The change in volume per atom and distance to the site's neighbours in the following table are calculated values. They were obtained with rSCAN in GPAW for 7 point defects in crystals that contain selenium.

| crystal | crystal structure | defect | change in volume (%) | mean distance to neighbours (Å) |
|---|---|---|---|---|
| Cd2SeS | P3m1 | 25% Ga | -2.03 | 2.510 |
| YSe | rock salt | 25% P | -1.34 | 2.864 |
| VCu3Se4 | P-43m | 25% As | 0.41 | 2.367 |
| SnSe | rock salt | 25% Bi | 2.04 | 3.029 |
| CdSe | wurtzite | 25% Sb | 3.65 | 2.821 |
| Zn2SeS | R3m | 25% Bi | 4.32 | 2.585 |
| MgHgSe2 | P3m1 | 25% Sb | 5.02 | 2.818 |

No clear connection between the distance to the site's neighbours and the change in volume per atom can be seen in this table.